The following table contains the maximum shift of a host atom and defect formation energy of 6 nitrogen interstitials in crystals that contain phosphorus. All values are calculated, using PET-OMat-S in UPET.

```
crystal,crystal structure,defect,max. shift of a host atom (Å),defect formation energy (eV)
Al2PN,R3m,"N interstitial, cell of 29 atoms",0.8,1.316
FeCo2MoP2,P-62m,"N interstitial, cell of 37 atoms",0.6,2.293
Al4Ga2PN5,P3m1,"N interstitial, cell of 37 atoms",1.0,-0.426
MnPt5P,P4/mmm,"N interstitial, cell of 29 atoms",0.2,2.455
B2PN,Cm,"N interstitial, cell of 37 atoms",0.4,1.856
AlGaPN,Pmm2,"N interstitial, cell of 33 atoms",0.7,0.766
```

In most cases, a crystal with a higher defect formation energy has a smaller maximum shift of a host atom. The tendency does not hold for the N interstitial in Al2PN and the N interstitial in AlGaPN. Although the defect formation energy of the N interstitial in Al2PN is higher (1.316 eV, compared with 0.766 eV), its maximum shift of a host atom of 0.8 Å is larger than the 0.7 Å of the N interstitial in AlGaPN. The N interstitial in MnPt5P shows the highest defect formation energy, 2.455 eV, whereas the N interstitial in Al4Ga2PN5 shows the lowest, -0.426 eV.

For the defect energies, the defects are neutral and atoms are exchanged with the pure elements.